### Distance to the site's neighbours and substitution energy in a set of point defects in crystals that contain titanium

We calculated the distance to the site's neighbours and substitution energy of 11 point defects in crystals that contain titanium with SevenNet-0+D3(BJ) in SevenNet 0.13.0, and the table collects the results.

```
crystal	crystal structure	defect	mean distance to neighbours (Å)	substitution energy (eV)
TiSnSeS3	P3m1	N-doped, +1.6% biaxial strain in the (0001) plane, cell of 24 atoms	2.142	2.287
HfTi3O8	P2	Sn-doped, cell of 24 atoms	2.085	4.028
TiO2	P4_2/mnm	N-doped, −1.2% biaxial strain in the (001) plane, cell of 24 atoms	1.913	4.416
TiSnS4	P3m1	In-doped, cell of 24 atoms	2.586	0.293
Sr2HfTiO6	I4/m	N-doped, cell of 30 atoms	1.979	4.865
TiSnSe4	P3m1	Bi-doped, cell of 24 atoms	2.821	0.864
SrTiO3	cubic perovskite	F-doped, cell of 40 atoms	2.072	-0.423
BaTiO3	R3m	Nb-doped, cell of 35 atoms	1.981	1.364
ZrTi2Pb3O9	Pmm2	Sb-doped, cell of 30 atoms	2.569	0.443
TiGeO4	Cmmm	In-doped, cell of 24 atoms	2.134	2.011
TiSi2O6	C2	N-doped, cell of 36 atoms	1.749	4.972
```

Comparing any two crystals, the one with the higher substitution energy usually has the smaller distance to the site's neighbours. The tendency does not hold for N-doped TiSnSeS3 and F-doped SrTiO3. Although N-doped TiSnSeS3 has the higher substitution energy, 2.287 eV compared with -0.423 eV, its distance to the site's neighbours of 2.142 Å is larger than the 2.072 Å of F-doped SrTiO3. The highest substitution energy belongs to N-doped TiSi2O6, at 4.972 eV. The lowest belongs to F-doped SrTiO3, at -0.423 eV.

Defect energies are given for neutral defects, with atoms exchanged with the pure elements.